# Crystals of space group R-3m: transverse speed of sound and elastic constant C13

The table lists the transverse speed of sound and elastic constant C13 of 14 crystals of space group R-3m. All values were calculated with SevenNet-l3i5 in SevenNet 0.13.0.

| crystal | transverse speed of sound (km/s) | C13 (GPa) |
|---|---|---|
| Ti4AlN5 | 5.3 | 184.8 |
| Zr2V2C3N | 4.7 | 171.7 |
| Mg3ZnO4 | 4.4 | 77.0 |
| Zr4TiO10 | 3.9 | 197.7 |
| CrMoC2 | 3.6 | 273.5 |
| CuScO2 | 3.0 | 96.6 |
| TiNbAl2Ru4 | 2.7 | 152.6 |
| Hf5Al2C3 | 2.7 | 90.6 |
| FeNi2Pt | 2.5 | 107.2 |
| InFe6Si | 2.0 | 102.5 |
| Mg2Pt3O8 | 2.0 | 58.5 |
| Mn2HgIr4Ge | 1.4 | 76.0 |
| LiAu3O2 | 0.9 | 55.9 |
| Cs4NbTlBr12 | 0.9 | 4.9 |

Crystals with a higher elastic constant C13 mostly have a higher transverse speed of sound as well. This is a tendency, not a strict rule. Compare TiNbAl2Ru4 with Mg3ZnO4. The elastic constant C13 of TiNbAl2Ru4 is higher, 152.6 GPa against 77.0 GPa. But the transverse speed of sound of TiNbAl2Ru4 is lower, 2.7 km/s against 4.4 km/s. Likewise, compare CrMoC2 with Zr2V2C3N. The elastic constant C13 of CrMoC2 is 273.5 GPa, and that of Zr2V2C3N is 171.7 GPa. The higher elastic constant C13 belongs to CrMoC2. The transverse speed of sound of CrMoC2 is nevertheless lower, with 3.6 km/s against 4.7 km/s. Split the table into two groups. The 3 crystals that contain carbon average 178.6 GPa in elastic constant C13. The rest average 101.2 GPa.